## Worked example: densities of states near the Fermi level of crystals of space group P3m1 that contain sulfur

Below you will find 7 crystals of space group P3m1 that contain sulfur, together with their densities of states near the Fermi level. These numbers were calculated using VASP and PBE. These calculations start from crystal structures that had been relaxed with another method, namely PBEsol. Only the mean atomic mass column was not calculated in this way: it is taken from the formula.

```
crystal  mean atomic mass (u)  DOS within 0.2 eV of the Fermi level (states/eV per atom)
LiNiSO                     28                                                      0.533
VMnCS                      37                                                      0.664
GaCuS2                     49                                                      0.111
CdCuS2                     60                                                      0.544
GaCuSeS                    61                                                      0.240
InCuSeS                    72                                                      0.171
CrCdTeS                    81                                                      0.554
```

Of the crystals in the table, VMnCS has the highest density of states near the Fermi level, at 0.664 states/eV per atom, and GaCuS2 has the lowest, at 0.111 states/eV per atom. In this table, the mean atomic mass and the density of states near the Fermi level show no clear relation to each other.